### Calculated values of effective hole mass and mean nearest-neighbour distance for crystals of space group C2 that contain germanium

Using VASP 6.6.1, PBEsol calculations were carried out for 12 crystals of space group C2 that contain germanium. The table holds their calculated effective hole mass and mean nearest-neighbour distance.

```
crystal,hole mass (mₑ),mean nearest-neighbour distance (Å)
Si6GeSnO16,3.3,1.642
Si2Ge3PbN8,1.3,1.786
Zr3Ge3N8,0.9,1.891
K2Ag2SiGeO6,1.1,1.934
GeSn3F8,1.8,2.068
SiGeSn2Se4S4,0.7,2.269
Zn3Si2GeP6,0.2,2.293
GeSn3S8,0.6,2.331
Si5Ge7,0.3,2.386
Ge3SnSe8,0.4,2.388
Mg2GeSnAs2P2,0.2,2.439
Si3Ge5Sn2,0.1,2.446
```

- Crystals with a larger mean nearest-neighbour distance mostly had a smaller effective hole mass.
- Against this, Ge3SnSe8 had a larger mean nearest-neighbour distance than Zn3Si2GeP6 (2.388 Å and 2.293 Å), while its effective hole mass was larger (0.4 mₑ and 0.2 mₑ).
- Of all entries, Si3Ge5Sn2 gave the largest mean nearest-neighbour distance (2.446 Å) and Si6GeSnO16 the smallest (1.642 Å).